Listed below are 9 crystals of three elements together with their elastic constant C12, minimum optical phonon frequency and elastic constant C13. Each value comes from a calculation with PBEsol in VASP.

<table>
<tr><th>crystal</th><th>structure</th><th>C12 (GPa)</th><th>min. optical phonon at Γ (cm⁻¹)</th><th>C13 (GPa)</th></tr>
<tr><td>Al5As4P</td><td>I-4</td><td>47.68</td><td>110.77</td><td>57</td></tr>
<tr><td>VMoC2</td><td>P-3m1</td><td>156.69</td><td>198.34</td><td>254</td></tr>
<tr><td>Ca2ZnP2</td><td>I4/mmm</td><td>31.18</td><td>64.52</td><td>9</td></tr>
<tr><td>ScHfAl</td><td>P4/nmm</td><td>77.03</td><td>77.48</td><td>48</td></tr>
<tr><td>KCdAs</td><td>P4/nmm</td><td>12.17</td><td>63.58</td><td>16</td></tr>
<tr><td>LaTlSe2</td><td>R-3m</td><td>23.21</td><td>43.79</td><td>30</td></tr>
<tr><td>Al2CuPt</td><td>P-6m2</td><td>113.64</td><td>82.55</td><td>115</td></tr>
<tr><td>NbAlC2</td><td>P3m1</td><td>202.10</td><td>224.38</td><td>131</td></tr>
<tr><td>InNiAu2</td><td>P4/mmm</td><td>136.33</td><td>60.03</td><td>141</td></tr>
</table>

Of the crystals in the table, NbAlC2 has the highest minimum optical phonon frequency, at 224.38 cm⁻¹, and LaTlSe2 has the lowest, at 43.79 cm⁻¹. In most cases, a higher minimum optical phonon frequency goes together with a higher elastic constant C12. Compare Al5As4P and InNiAu2: the minimum optical phonon frequency is higher for Al5As4P (110.77 cm⁻¹ as opposed to 60.03 cm⁻¹), yet the elastic constant C12 of Al5As4P is lower, at 47.68 GPa against 136.33 GPa.